For 12 crystals that contain lead, the density, volume per atom and formation energy were calculated with r2SCAN in the unnamed code. The results follow. The mean atomic mass follows directly from each formula and is not a calculated quantity.

| crystal | structure | density (g/cm³) | volume per atom (Å³) | formation energy (eV/atom) | mean atomic mass (u) |
|---|---|---|---|---|---|
| Cu2PbO2 | I4_1/amd | 8.1 | 15.0 | -0.70 | 73 |
| Ba2ZrPbO6 | P4/mmm | 7.3 | 15.3 | -2.75 | 67 |
| CaTi2PbSeO5 | Amm2 | 5.4 | 15.5 | -2.63 | 50 |
| Ti6GaPb | P-6m2 | 6.7 | 17.4 | -0.21 | 71 |
| Si5GeSnPb | Cm | 4.6 | 24.2 | 0.20 | 67 |
| ZrHf3Pb8 | Cm | 12.6 | 25.1 | 0.01 | 190 |
| Zn2Pb2As3P | R3m | 6.4 | 25.9 | -0.08 | 100 |
| ZnPbTe2 | I4/mcm | 7.7 | 28.6 | -0.38 | 132 |
| SnPb3Se4 | Pm-3m | 7.6 | 29.0 | -0.61 | 132 |
| PbSe2 | Fd-3m | 6.8 | 29.7 | -0.11 | 122 |
| Ca3Pb | Cu3Au type | 4.2 | 32.0 | -0.49 | 82 |
| Ba7CaPb16 | Pm | 7.9 | 37.7 | -0.60 | 180 |

Of all entries, Ba7CaPb16 has the largest volume per atom, at 37.7 Å³. Cu2PbO2 has the smallest, at 15.0 Å³. Crystals with a higher mean atomic mass tend to have a larger volume per atom as well. The trend does not hold for ZrHf3Pb8 against Ca3Pb. Although ZrHf3Pb8 has a higher mean atomic mass, 190 u compared with 82 u, its volume per atom of 25.1 Å³ is smaller than the 32.0 Å³ of Ca3Pb. Crystals that contain oxygen, 3 in number, show a mean volume per atom of 15.3 Å³, while the others show 27.7 Å³.